## Crystals of space group P-4m2 that contain arsenic: elastic constant C33, elastic constant C12 and density from calculation

Listed here are 19 crystals of space group P-4m2 that contain arsenic together with their elastic constant C33, elastic constant C12 and density, which were obtained from MACE-MPA-0 calculations in MACE.

```
crystal      C33 (GPa)  C12 (GPa)  density (g/cm³)
Al4Bi2SbAs          74      28.77             5.05
Al2AsP             128      44.46             3.02
Ga2AsP             118      35.38             4.59
Mg2CdAs2            90      32.74             4.64
Ga3CuAs2Se2         78      26.16             5.18
Mg2CdAsP           107      32.60             4.20
AlInAs2             85      27.75             4.60
GaAlAs2            101      32.25             4.35
Na2MnCoAs2          33      17.90             4.61
In4SbAsP2           69      30.74             5.04
LiTlSnAs2           46      19.69             5.11
Al2GaIn3As6         82      25.87             4.80
LiGa3As2Se2         54      15.35             4.57
B2AsP              236      68.34             4.16
Al2SbAs             88      27.53             3.95
In2SbAs             58      22.95             5.39
GaInAs2             79      23.25             5.20
Al2BiAs             80      28.73             5.04
In2AsP              80      32.14             4.96
```

- Moving to entries with a higher density, one usually finds that the elastic constant C33 is lower.
- Compared with Na2MnCoAs2, GaInAs2 has a higher density (5.20 g/cm³ vs. 4.61 g/cm³) and still a higher elastic constant C33 (79 GPa vs. 33 GPa), contrary to the trend.
- A further counterexample is given by Al2BiAs relative to LiGa3As2Se2. Here the higher density belongs to Al2BiAs (5.04 g/cm³ vs. 4.57 g/cm³), and yet Al2BiAs has a higher elastic constant C33, 80 GPa as opposed to 54 GPa.
- A similar density does not guarantee a similar elastic constant C33: Ga2AsP and Na2MnCoAs2 have 4.59 g/cm³ and 4.61 g/cm³, respectively, but 118 GPa and 33 GPa.
- On average, crystals that contain indium (6 of them) show a density of 5.00 g/cm³, and the others one of 4.50 g/cm³.
- Among these crystals, In2SbAs has the highest density, 5.39 g/cm³, and Al2AsP the lowest density, 3.02 g/cm³.